For 7 potassium vacancies, the table lists defect formation energy, maximum shift of a host atom and outward shift of the neighbours. These are calculated values, obtained with MACE-MPA-0+D3(BJ) in MACE.

| crystal | crystal structure | defect | defect formation energy (eV) | max. shift of a host atom (Å) | mean outward shift of neighbours (Å) |
|---|---|---|---|---|---|
| CsK3Cl4 | Pm-3m | K vacancy, cell of 31 atoms | 3.20 | 0.216 | 0.2 |
| RbKSn2O3 | R-3m | K vacancy, cell of 27 atoms | 2.14 | 0.155 | 0.2 |
| K6Si2O7 | P2_1/c | K vacancy (site 2 of 3), cell of 29 atoms | 2.22 | 0.490 | 0.1 |
| K4NaCl5 | I4/m | K vacancy, cell of 29 atoms | 3.73 | 0.214 | 0.1 |
| KBr | CsCl type | K vacancy, cell of 31 atoms | 3.34 | 0.169 | 0.1 |
| K2TaNbO6 | P4/mmm | K vacancy, cell of 29 atoms | 4.13 | 0.101 | 0.0 |
| KLaTi2O6 | Amm2 | K vacancy, cell of 39 atoms | 3.87 | 0.218 | 0.0 |

The defect formation energy is highest for the K vacancy in K2TaNbO6, at 4.13 eV, and lowest for the K vacancy in RbKSn2O3, at 2.14 eV. On the whole, crystals with a higher defect formation energy have a smaller outward shift of the neighbours, though not without exceptions. There are exceptions, such as the K vacancy in CsK3Cl4 compared with the K vacancy in K6Si2O7. The defect formation energy is higher for the K vacancy in CsK3Cl4, at 3.20 eV rather than 2.22 eV, and yet the outward shift of the neighbours is larger, at 0.2 Å rather than 0.1 Å. For clarity, the defects are neutral and their energies assume atoms are exchanged with the pure elements.